## Table of work function and density of states near the Fermi level for films that contain titanium

Listed are 11 films that contain titanium with their work function and density of states near the Fermi level, as calculated in Quantum ESPRESSO 7.5 with WC. The crystal structures had been relaxed with r2SCAN beforehand.

```
crystal        crystal structure    film  work function (eV)  DOS within 0.2 eV of the Fermi level (states/eV per atom)
Ti2Mo3(100)                 C2/m  19.0 Å                 3.5                                                      1.076
TiVCN(110)                P4/mmm  10.4 Å                 3.8                                                      0.586
TiAlNi2(110)             Heusler   6.2 Å                 4.2                                                      0.628
TiAl2(001)              I4_1/amd  18.1 Å                 4.3                                                      0.446
TiSb2(101)                I4/mcm  10.8 Å                 4.3                                                      0.660
TiMoSi2(100)              Pmn2_1   7.9 Å                 4.4                                                      0.731
TiGe2(010)                  Fddd  10.7 Å                 4.6                                                      0.523
TiCoSiGe(100)             Pmn2_1   3.8 Å                 4.6                                                      1.149
TiC(001)               rock salt  10.7 Å                 4.7                                                      0.158
TiMo(010)                   Cmmm   6.9 Å                 4.7                                                      1.231
TiAu4(110)                  I4/m   4.6 Å                 4.8                                                      0.861
```

The work function ranged from 3.5 eV for Ti2Mo3(100) to 4.8 eV for TiAu4(110). The data gave no sign of a clear link between work function and density of states near the Fermi level.